### Results for films with (10-10) faces: ionisation energy and mean nearest-neighbour distance

In this round I calculated ionisation energy and mean nearest-neighbour distance for 9 films with (10-10) faces using GPAW 26.7.0 with PBE, and I list the values here.

| crystal | crystal structure | film | ionisation energy (eV) | mean nearest-neighbour distance (Å) |
|---|---|---|---|---|
| ZnO(10-10) | wurtzite | 5.7 Å | 5.8 | 1.90 |
| K2PtF6(10-10) | P-3m1 | 15.3 Å | 5.8 | 2.16 |
| ScInS3(10-10) | P6_3/mmc | 10.8 Å | 5.8 | 2.52 |
| CdSe(10-10) | – | 8 Å, Se at the surface | 5.7 | 2.60 |
| NbGaC2(10-10) | P6_3mc | 8.9 Å | 3.4 | 1.98 |
| ZnSe(10-10) | – | 10 Å, Se at the surface | 5.7 | 2.43 |
| LiCl(10-10) | wurtzite | 13.6 Å | 7.5 | 2.34 |
| Mg3Cd3Te2SeS3(10-10) | P31m | 6.5 Å | 5.9 | 2.51 |
| Zn3CdO4(10-10) | – | 11 Å, Cd at the surface | 5.0 | 2.00 |

The ionisation energy ranges from 3.4 eV for NbGaC2(10-10) to 7.5 eV for LiCl(10-10). In this table, the ionisation energy and the mean nearest-neighbour distance show no clear connection. The ionisation energy of ZnO(10-10), 5.8 eV, is close to that of Mg3Cd3Te2SeS3(10-10), 5.9 eV. The mean nearest-neighbour distance is not, since I get 1.90 Å and 2.51 Å.